### Calculated density, minimum direct gap, maximum zone-centre phonon frequency without LO shift and minimum optical phonon frequency of crystals that contain chlorine

Using GPAW with PBEsol, we calculated the density, minimum direct gap, maximum zone-centre phonon frequency without LO shift and minimum optical phonon frequency of 10 crystals that contain chlorine. The results are tabulated here.

\begin{tabular}{lrrrr}
\hline
crystal & density (g/cm³) & minimum direct gap (eV) & max. phonon at Γ, no LO shift (cm⁻¹) & min. optical phonon at Γ (cm⁻¹) \\
\hline
LuCuNCl (P3m1) & 7.2 & 2.034 & 628.3 & -85 \\
CuCl (I4\_1/amd) & 4.1 & 1.381 & 400.7 & -73 \\
Ag2ICl (P3m1) & 5.3 & 0.801 & 188.6 & 14 \\
CuAgCl2 (P-4m2) & 4.6 & 0.287 & 240.3 & 27 \\
K5Br2Cl3 (Immm) & 2.4 & 4.582 & 167.5 & 46 \\
MgCl2 (Pnnm) & 2.5 & 4.839 & 318.9 & 60 \\
Na2BrCl (P4/mmm) & 2.8 & 4.485 & 183.3 & 64 \\
LiBiCl6 (R-3) & 3.7 & 0.767 & 268.7 & 67 \\
Rb2PdCl4 (P4/mmm) & 3.2 & 1.615 & 329.8 & 68 \\
Li2HCl (R-3m) & 1.6 & 3.882 & 752.1 & 231 \\
\hline
\end{tabular}

We find the smallest minimum direct gap for CuAgCl2, 0.287 eV, and the largest for MgCl2, 4.839 eV. A larger minimum direct gap mostly goes with a lower density, though not in every case.

This does not hold for LuCuNCl and LiBiCl6: LuCuNCl has the larger minimum direct gap (2.034 eV against 0.767 eV), but its density is higher (7.2 g/cm³ against 3.7 g/cm³). A mean minimum direct gap of 1.234 eV is found for the 3 crystals that contain copper. The remaining crystals average 2.996 eV.

Where the table lists a negative phonon frequency, the frequency is imaginary. This result implies that the crystal is not stable in the structure considered.